Below are the density of states near the Fermi level and work function of 8 films that contain nickel, as calculated using RPBE in Quantum ESPRESSO. Relaxed structures from PBE served as the starting point for these calculations.

```
crystal,crystal structure,film,DOS within 0.2 eV of the Fermi level (states/eV per atom),work function (eV)
ZrTiNi2Si4(100),–,"8 Å, Zr at the surface",0.39,3.83
HfTiNi2Si4(100),–,"8 Å, Hf at the surface",0.39,3.96
TiNiSi2(100),–,"8 Å, Ti at the surface",0.47,4.20
Ni2SiGe(100),Pmn2_1,5.1 Å,0.49,4.37
TiNbNi2Si4(100),–,"8 Å, Nb at the surface",0.52,4.25
Al4Ni3(001),C2/m,13.7 Å,0.55,4.28
Hf2NiRu(110),P4/mmm,9.1 Å,0.83,4.01
MnNi3(111),Cu3Au type,8.2 Å,1.01,4.59
```

Crystals whose density of states near the Fermi level is higher mostly show a larger work function as well. This does not hold for every pair. Hf2NiRu(110) has the higher density of states near the Fermi level (0.83 states/eV per atom against 0.49 states/eV per atom for Ni2SiGe(100)), yet its work function is smaller: 4.01 eV against 4.37 eV. For the 5 entries that contain silicon, the mean density of states near the Fermi level is 0.45 states/eV per atom. The remaining entries have a mean of 0.80 states/eV per atom.